The following table collects calculated values of the substitution energy and distance to the site's neighbours for 13 scandium-doped crystals. Each value was obtained with PBE+D3(BJ), as implemented in VASP 6.6.1.

| crystal | crystal structure | defect | substitution energy (eV) | mean distance to neighbours (Å) |
|---|---|---|---|---|
| LaBr2 | P6_3/mmc | Sc-doped, cell of 24 atoms | 0.76 | 2.782 |
| WMo3S8 | Pmm2 | Sc-doped, cell of 24 atoms | 0.70 | 2.479 |
| HfSnS4 | P2/m | Sc-doped, +1.5% biaxial strain in the (100) plane, cell of 24 atoms | 0.51 | 2.590 |
| NbWS4 | P-6m2 | Sc-doped, cell of 24 atoms | 0.07 | 2.507 |
| Ti2Se3S | P3m1 | Sc-doped, cell of 24 atoms | -0.05 | 2.640 |
| ZrHfTiSe6 | P3m1 | Sc-doped, cell of 36 atoms | -0.07 | 2.663 |
| HfSe2 | CdI2 type | Sc-doped, −1.5% biaxial strain in the (0001) plane, cell of 27 atoms | -0.08 | 2.671 |
| VMoS4 | P-6m2 | Sc-doped, cell of 24 atoms | -0.10 | 2.479 |
| TiMoSe2S2 | P-6m2 | Sc-doped, cell of 24 atoms | -0.11 | 2.514 |
| W4TeS7 | P3m1 | Sc-doped, cell of 36 atoms | -0.24 | 2.517 |
| WMoTe2S2 | P3m1 | Sc-doped, cell of 24 atoms | -1.00 | 2.680 |
| TiPtSe4 | P-3m1 | Sc-doped, cell of 24 atoms | -1.06 | 2.661 |
| MoSnS4 | P-6m2 | Sc-doped, −2% biaxial strain in the (0001) plane, cell of 24 atoms | -3.71 | 2.512 |

The mean distance to the site's neighbours is 2.546 Å for the 9 crystals that contain sulfur. It is 2.694 Å for all other crystals in the table. There is no discernible relation between the substitution energy and the distance to the site's neighbours in these data.